None of the numbers in this table were measured. They are the effective hole mass and effective electron mass of 7 crystals that contain sulfur, computed with GLLB-SC in GPAW. Before these calculations, each structure was relaxed with another method, PBEsol. The mean atomic mass was not computed in the calculations but derived from the formula.

| crystal | structure | mean atomic mass (u) | hole mass (mₑ) | electron mass (mₑ) |
|---|---|---|---|---|
| Cd2TeS | Cm | 96 | 0.4 | 0.1 |
| Zn2TeS | R3m | 73 | 0.3 | 0.2 |
| TlBiS2 | R-3m | 119 | 0.2 | 0.2 |
| CdSn2PbS4 | C2/m | 86 | 0.3 | 0.3 |
| BiSbS3 | C2 | 85 | 0.7 | 0.4 |
| HfSn3Se2S6 | Cm | 74 | 0.9 | 0.4 |
| Zn3Sb2S2Cl8 | C2/m | 52 | 1.8 | 0.9 |

The effective hole mass ranges from 0.2 mₑ for TlBiS2 up to 1.8 mₑ for Zn3Sb2S2Cl8. The effective hole mass and the effective electron mass are broadly linked, in that crystals with a larger effective hole mass mostly show a larger effective electron mass. The tendency does not hold everywhere. Compared with Zn2TeS, Cd2TeS has a larger effective hole mass (0.4 mₑ against 0.3 mₑ) but a smaller effective electron mass (0.1 mₑ against 0.2 mₑ).